**Calculated distance to the site's neighbours and change in volume per atom of point defects in crystals that contain silicon**

Values: distance to the site's neighbours and change in volume per atom of 13 point defects in crystals that contain silicon, obtained from PBE+D3(BJ) calculations run in CP2K.

| crystal | crystal structure | defect | mean distance to neighbours (Å) | change in volume (%) |
|---|---|---|---|---|
| SiSn2Pb | Pmm2 | 25% In | 2.731 | -1.97 |
| SiSn9 | R3m | 11.1% Al | 2.659 | -3.95 |
| SiGe | P3m1 | As-doped, cell of 36 atoms | 2.437 | 0.19 |
| Si4Ge9Sn3 | P3m1 | 8.33% B | 2.232 | -2.07 |
| Si3N4 | P6_3/m | S-doped, cell of 42 atoms | 2.121 | 3.00 |
| Si3GeC2 | P3m1 | As-doped, cell of 24 atoms | 2.088 | -0.14 |
| SiC | I4/mmm | N-doped, +2% biaxial strain in the (001) plane, cell of 32 atoms | 2.064 | 0.14 |
| SnSiO4 | Cmmm | 12.5% Ga | 2.003 | 1.83 |
| Si2Ge2C | R3m | 8.33% Ga | 1.995 | 0.42 |
| Si5Ge2C3 | I-4m2 | 16.7% N | 1.946 | 0.64 |
| SiO2 | rutile | 12.5% N, +1% biaxial strain in the (001) plane | 1.818 | 1.01 |
| Si4GeC5 | Imm2 | 12.5% B | 1.731 | -3.30 |
| Si3C2 | Cm | 16.7% B | 1.599 | -7.77 |

At the extremes of change in volume per atom stand S-doped Si3N4 with 3.00 % and Si3C2 with 16.7% B with -7.77 %. Here change in volume per atom and distance to the site's neighbours vary without a clear connection.